### Density of states near the Fermi level and distance to the site's neighbours of point defects in crystals that contain niobium

The table lists the density of states near the Fermi level and distance to the site's neighbours of 10 point defects in crystals that contain niobium, calculated with PBE in VASP.

| crystal | crystal structure | defect | DOS within 0.4 eV of the Fermi level (states/eV per atom) | mean distance to neighbours (Å) |
|---|---|---|---|---|
| Nb2GaC | P6_3/mmc | 25% Al | 0.41 | 3.01 |
| Ta7Nb | Im-3m | Sc-doped, cell of 32 atoms | 1.34 | 2.93 |
| TaNb2CN2 | P3m1 | 25% Bi | 0.49 | 2.84 |
| Nb3W3C5 | Cm | 6.67% B | 0.42 | 2.21 |
| TaNbC | P3m1 | 25% Hf | 0.43 | 2.27 |
| Nb | bcc | Hf-doped, cell of 32 atoms | 1.40 | 2.93 |
| NbC | rock salt | 25% Sn | 0.44 | 2.28 |
| Nb3S2O2 | Pm | 25% P | 0.46 | 2.46 |
| TaNb2C3 | P-3m1 | Pb-doped, cell of 24 atoms | 0.35 | 2.37 |
| Nb4C3N | P-6m2 | 12.5% W | 0.60 | 2.23 |

The largest distance to the site's neighbours belongs to Nb2GaC with 25% Al at 3.01 Å, the smallest distance to the site's neighbours to Nb3W3C5 with 6.67% B at 2.21 Å. Across these crystals, distance to the site's neighbours and density of states near the Fermi level do not follow each other in any clear way. Crystals that contain carbon (7 in the table) average 2.46 Å in distance to the site's neighbours, the rest 2.77 Å.